### Shear modulus, volume per atom, bulk modulus and transverse speed of sound calculated for crystals of space group P4/mmm that contain molybdenum

The following table reports calculated shear modulus, volume per atom, bulk modulus and transverse speed of sound for 11 crystals of space group P4/mmm that contain molybdenum, obtained with PET-OMat-S in UPET.

| crystal | shear modulus (GPa) | volume per atom (Å³) | bulk modulus (GPa) | transverse speed of sound (km/s) |
|---|---|---|---|---|
| AgMo | 45.39 | 16.4 | 162.55 | 2.1 |
| Al5RhWMo | 65.78 | 15.1 | 155.40 | 3.0 |
| Ti2Al12WMo | 79.10 | 15.4 | 119.44 | 4.1 |
| Ti2CrAl12Mo | 80.73 | 15.3 | 109.33 | 4.6 |
| FeCoPtMo | 87.13 | 13.5 | 195.85 | 2.6 |
| K2ZrMoO6 | 92.40 | 13.6 | 139.62 | 4.6 |
| TaW2Mo | 97.30 | 16.5 | 257.48 | 2.5 |
| K2HfMoO6 | 99.09 | 13.4 | 146.40 | 4.2 |
| K2TiMoO6 | 104.75 | 12.4 | 149.49 | 5.0 |
| WMo3 | 121.44 | 15.9 | 259.40 | 3.1 |
| Co6WMo | 123.85 | 11.5 | 247.25 | 3.3 |

- The bulk modulus and the transverse speed of sound are inversely correlated: where the bulk modulus is higher, the transverse speed of sound is usually lower.
- Comparing WMo3 and AgMo shows a deviation from this behaviour, since WMo3 combines a higher bulk modulus (259.40 GPa against 162.55 GPa) with a transverse speed of sound that is higher (3.1 km/s against 2.1 km/s).
- The transverse speed of sound declines steadily along K2TiMoO6 5.0 km/s, K2ZrMoO6 4.6 km/s, K2HfMoO6 4.2 km/s, a series in which one element descends through its group while the rest of the composition is unchanged.
- The 3 crystals that contain potassium have a mean transverse speed of sound of 4.6 km/s, compared with 3.2 km/s for the remaining crystals.
- Among the crystals considered, K2TiMoO6 has the highest transverse speed of sound (5.0 km/s), whereas AgMo has the lowest transverse speed of sound (2.1 km/s).